This table lists ionisation energy and minimum direct gap for 11 films with (100) faces, all calculated with HSE06@PBE in GPAW. For the structures, we started from ones relaxed with r2SCAN.

```
crystal         crystal structure             film  ionisation energy (eV)  minimum direct gap (eV)
HfGeO4(100)                  Cmmm           12.9 Å                    9.12                    2.918
CaSO4(100)                   Cmcm            7.0 Å                    8.77                    7.546
SrCl2(100)                   Pnnm           16.5 Å                    8.49                    6.383
LiC(100)                     Immm            7.3 Å                    6.88                    4.891
CsBaI3(100)                  Pnma            9.1 Å                    6.64                    4.622
ZrHfS4(100)                 I-4m2            7.6 Å                    6.33                    2.314
ZnCd2Se2S(100)              I-4m2           10.5 Å                    6.29                    2.246
Mg2SeS(100)                  Pmmn            7.5 Å                    5.83                    2.530
AlIn2Sb3(100)               I-4m2            4.6 Å                    5.16                    1.614
Zn4TeSe2S(100)              I-42m            8.5 Å                    4.97                    1.331
SiGe(100)                    Ama2  9.8 Å, H-capped                    4.82                    1.595
```

In most cases, a crystal with a larger minimum direct gap also has a higher ionisation energy. SrCl2(100) and HfGeO4(100) don't follow the trend. The minimum direct gap of SrCl2(100) is 6.383 eV, that of HfGeO4(100) 2.918 eV, yet SrCl2(100) has the lower ionisation energy: 8.49 eV against 9.12 eV.